### Indium-doped crystals: change in volume per atom and substitution energy

I ran PBEsol calculations in VASP for 14 indium-doped crystals, and the table collects the resulting change in volume per atom and substitution energy.

```
crystal     crystal structure                      defect  change in volume (%)  substitution energy (eV)
CoSi2                fluorite  In-doped, cell of 24 atoms                   3.4                     2.172
Sr2CuAsO6               Fm-3m  In-doped, cell of 40 atoms                   3.1                     2.268
NbSiC2                    R3m  In-doped, cell of 28 atoms                   3.0                     1.486
W2MoSi6                  Fmmm  In-doped, cell of 27 atoms                   2.4                     2.406
Hf6Ni16Ge7              Fm-3m  In-doped, cell of 29 atoms                   2.1                     1.592
Ni2Ge                P6_3/mmc  In-doped, cell of 36 atoms                   1.5                     0.836
Al2AsP                    R3m  In-doped, cell of 28 atoms                   1.5                     0.610
GaCuSe2                 I-42d  In-doped, cell of 32 atoms                   1.4                     0.285
GeSn3O8                  Cmmm  In-doped, cell of 24 atoms                   1.4                     2.158
LaAl3Au                  I4mm  In-doped, cell of 25 atoms                   1.3                     0.362
Si3Sn2C                  P3m1  In-doped, cell of 24 atoms                   1.3                     0.590
Si5Sn                   I-4m2  In-doped, cell of 30 atoms                  -0.1                     0.695
Ta6SnPb                  Pm-3  In-doped, cell of 32 atoms                  -0.3                    -0.499
Si3Ge3SnC                Pmm2  In-doped, cell of 32 atoms                  -1.1                    -0.196
```

In most cases, a crystal whose substitution energy is higher also has a change in volume per atom that is larger. An example that does not fit is In-doped Si5Sn against In-doped GaCuSe2: 0.695 eV against 0.285 eV in substitution energy, but -0.1 % against 1.4 % in change in volume per atom, so the change in volume per atom of In-doped Si5Sn is smaller. For clarity, these are neutral defects, and the energies assume atoms are exchanged with the pure elements.